**Calculated change in volume per atom, substitution energy and distance to the site's neighbours of point defects in crystals that contain silicon**

Calculations with SevenNet-l3i5 in SevenNet yielded the change in volume per atom, substitution energy and distance to the site's neighbours of 16 point defects in crystals that contain silicon, which are listed below.

```
crystal	crystal structure	defect	change in volume (%)	substitution energy (eV)	mean distance to neighbours (Å)
ThSiS	I4/mmm	Cl-doped, cell of 30 atoms	0.2	0.32	2.968
SiGe6	R-3m	Bi-doped, cell of 42 atoms	1.7	0.86	2.728
W3MoSi8	P2/m	Hf-doped, cell of 24 atoms	1.8	-0.12	2.701
Co3RuSi3Ge	R3	Pt-doped, cell of 32 atoms	0.7	0.06	2.649
Si7Ge	R3	Sb-doped, cell of 32 atoms	1.0	0.31	2.641
HfTi7Si8	Pm	V-doped, cell of 32 atoms	-0.6	0.72	2.598
Si3Ge4Sn	P-43m	Al-doped, cell of 32 atoms	-1.0	-0.13	2.513
SiGe3	P3m1	Al-doped, cell of 32 atoms	0.9	0.06	2.512
Ni3PtSi4	Pm	Co-doped, cell of 32 atoms	-0.2	-0.13	2.487
NiSi2	fluorite	Sb-doped, cell of 24 atoms	3.9	1.38	2.466
CoNiSi4	Pmmn	Cu-doped, cell of 24 atoms	2.4	2.49	2.427
SiGe3O8	R-3	Al-doped, cell of 24 atoms	0.4	-2.44	1.973
SiGe5N8	Pm	Al-doped, cell of 28 atoms	0.8	-1.36	1.872
Si14GeC	P-42m	P-doped, cell of 32 atoms	-0.2	0.05	1.871
SiO2	P3_221	N-doped, cell of 27 atoms	0.6	5.41	1.743
SiC	Pmm2	N-doped, cell of 48 atoms	2.5	-0.66	1.602
```

In the present data, the substitution energy gives no reliable indication of the change in volume per atom. Separating the 8 crystals that contain germanium from the others gives mean values of the substitution energy of -0.32 eV and 1.18 eV, respectively. Only neutral defects are treated, and their energies are referenced to the pure elements, with which atoms are exchanged.